This table gives the band gaps of 10 crystals of space group Cmcm. The values are results of calculations with PBE in VASP. The mean atomic mass in the table was not computed. It is fixed by the chemical formula.

```
crystal,band gap (eV),mean atomic mass (u)
MgTi2O5,2.8,25.00
TlGeI3,1.7,131.54
SrCuBiO3,1.4,68.02
K2CuSb,1.1,65.88
K2AgBi,0.7,98.76
BaSn,0.0,128.02
Mn3Ga,0.0,58.63
BaCoSO,0.0,61.08
MoB,0.0,53.38
Zn2InN,0.0,64.90
```

Consider the 3 crystals that contain oxygen. Their mean band gap is 1.4 eV. The remaining crystals average 0.5 eV. The table gives no sign of a clear link between the mean atomic mass and the band gap.